# Table of maximum shift of a host atom and defect formation energy for hydrogen interstitials

Calculations with LDA in CP2K gave the maximum shift of a host atom and defect formation energy of 15 hydrogen interstitials shown in the table.

| crystal | crystal structure | defect | max. shift of a host atom (Å) | defect formation energy (eV) |
|---|---|---|---|---|
| LaIO | P4/nmm | H interstitial, cell of 25 atoms | 0.19 | 2.74 |
| GaN | wurtzite | H interstitial, cell of 37 atoms | 0.44 | 2.62 |
| SiGe5N8 | I-4 | H interstitial, cell of 29 atoms | 0.12 | 1.83 |
| Ga4TeSeS2 | P3m1 | H interstitial, cell of 33 atoms | 0.70 | 1.56 |
| Mn2O3 | Ia-3 | H interstitial, cell of 41 atoms | 0.10 | 1.51 |
| Ge | diamond | H interstitial, cell of 33 atoms | 0.44 | 1.41 |
| Mg6SiGe2 | Immm | H interstitial, cell of 37 atoms | 0.12 | 1.05 |
| CuP2 | P2_1/c | H interstitial, cell of 25 atoms | 0.32 | 1.04 |
| Si2Ge3Sn | P3m1 | H interstitial, cell of 49 atoms | 0.68 | 0.92 |
| Mo4Se7S | Pm | H interstitial, cell of 25 atoms | 0.06 | 0.76 |
| GeSnO4 | Cmmm | H interstitial, cell of 25 atoms | 0.30 | 0.66 |
| SnSe2 | P6_3mc | H interstitial, −3% biaxial strain in the (0001) plane, cell of 25 atoms | 0.33 | 0.26 |
| SnTeS | P3m1 | H interstitial, cell of 25 atoms | 0.16 | 0.20 |
| SnSeS | I4_1md | H interstitial, cell of 25 atoms | 0.17 | -0.03 |
| TiO2 | P4_2/mnm | H interstitial, cell of 25 atoms | 0.29 | -0.16 |

The values of maximum shift of a host atom give no clear indication of defect formation energy here. The largest maximum shift of a host atom in the table is that of the H interstitial in Ga4TeSeS2 (0.70 Å), the smallest that of the H interstitial in Mo4Se7S (0.06 Å).

Each defect is neutral, and its energy is computed for atoms exchanged with the pure elements.